Listed below are 7 crystals of space group P4/m that contain gallium with their elastic constant C33 and lattice parameter c. These are calculated values, obtained with PET-OMat-S in UPET.

| crystal | C33 (GPa) | c (Å) |
|---|---|---|
| Zn4GaNi5 | 176 | 2.79 |
| HfTi5Ga4 | 130 | 3.32 |
| GaCd4Ni5 | 152 | 2.92 |
| Ta2Ga3 | 220 | 4.13 |
| Ga3Mo2 | 210 | 3.71 |
| Ga3W2 | 190 | 3.72 |
| Li4GaNi5 | 94 | 2.89 |

- At 4.13 Å, the lattice parameter c of Ta2Ga3 is the largest in the table. That of Zn4GaNi5, at 2.79 Å, is the smallest.
- There is a general tendency for the lattice parameter c to be larger where the elastic constant C33 is higher.
- This does not hold for Zn4GaNi5 and HfTi5Ga4. The elastic constant C33 of Zn4GaNi5 is higher, at 176 GPa against 130 GPa, but its lattice parameter c is smaller, at 2.79 Å against 3.32 Å.
- The mean lattice parameter c is 2.87 Å for the 3 crystals that contain nickel, against 3.72 Å for the rest.